Each of the 15 crystals that contain boron in this table has its Young's modulus, mean nearest-neighbour distance and entropy at 298 K from a PBEsol calculation run in VASP 6.6.1.

```
crystal	Young's modulus (GPa)	mean nearest-neighbour distance (Å)	entropy at 298 K (J/(K·mol of atoms))
Al2BSb3 (P3m1)	85.0	2.474	30.25
HfB (rock salt)	237.2	2.395	23.49
Ti3AlB (Pm-3m)	250.1	2.291	23.10
InBAs2 (R3m)	86.7	2.224	30.02
AlMoB (Cmcm)	367.3	2.149	17.21
B2SbAs (R3m)	234.6	2.116	18.31
Y2MgB6 (R-3m)	319.6	2.075	14.54
MgSc3B8 (P6/mmm)	413.0	2.032	11.22
CuBS2 (I-42d)	171.8	2.014	20.29
ZrTa2B6 (R-3m)	543.5	2.008	13.97
HfTi2B6 (R-3m)	586.9	1.973	10.75
HfAl3B8 (P6/mmm)	304.9	1.953	13.18
TaMo2B6 (R-3m)	451.4	1.946	15.75
LaNi2B2C (I4/mmm)	187.5	1.887	21.34
B2PN (P-4m2)	492.2	1.728	7.63
```

In most rows, Young's modulus and entropy at 298 K pull in opposite directions: a higher Young's modulus usually comes with a lower entropy at 298 K. The rule does not hold for every pair. HfB has a higher Young's modulus than CuBS2 (237.2 GPa against 171.8 GPa), yet a higher entropy at 298 K (23.49 J/(K·mol of atoms) against 20.29 J/(K·mol of atoms)). TaMo2B6 and HfAl3B8 break the pattern as well. At 451.4 GPa, TaMo2B6 has the higher Young's modulus of the two, compared with 304.9 GPa for HfAl3B8, and its entropy at 298 K is nevertheless higher, at 15.75 J/(K·mol of atoms) against 13.18 J/(K·mol of atoms).